### Densities of states at the Fermi level in a set of crystals of space group P3m1 that contain nitrogen

For 7 crystals of space group P3m1 that contain nitrogen, the table gives the densities of states at the Fermi level. These values come from calculations with r2SCAN+rVV10, carried out in VASP 6.6.1. For the structures themselves we relied on a previous relaxation with PBE. The mean atomic mass comes straight from the formula and is not an outcome of the calculations. A calculation of this kind does not establish that each crystal can be made, and some of these are known only on paper.

| crystal | DOS at the Fermi level (states/eV per atom) | mean atomic mass (u) |
|---|---|---|
| TaWCN | 0.18 | 97.7 |
| TaMoCN | 0.23 | 75.7 |
| TaV2WCN3 | 0.20 | 65.1 |
| Al3Sb2N | 0.16 | 56.4 |
| TaV2RuCN3 | 0.54 | 54.7 |
| TaV2MoCN3 | 0.25 | 54.1 |
| Ga2PN | 0.08 | 46.1 |

The highest density of states at the Fermi level in the table belongs to TaV2RuCN3, at 0.54 states/eV per atom, and the lowest to Ga2PN, at 0.08 states/eV per atom. Knowing the mean atomic mass of a crystal in this table tells us little about its density of states at the Fermi level. Averaged over the 3 crystals that contain vanadium, the density of states at the Fermi level comes to 0.33 states/eV per atom. For the remaining crystals the mean is 0.16 states/eV per atom. A close match in mean atomic mass does not guarantee one in density of states at the Fermi level. TaV2RuCN3 and TaV2MoCN3, at 54.7 u and 54.1 u, have densities of states at the Fermi level of 0.54 states/eV per atom and 0.25 states/eV per atom.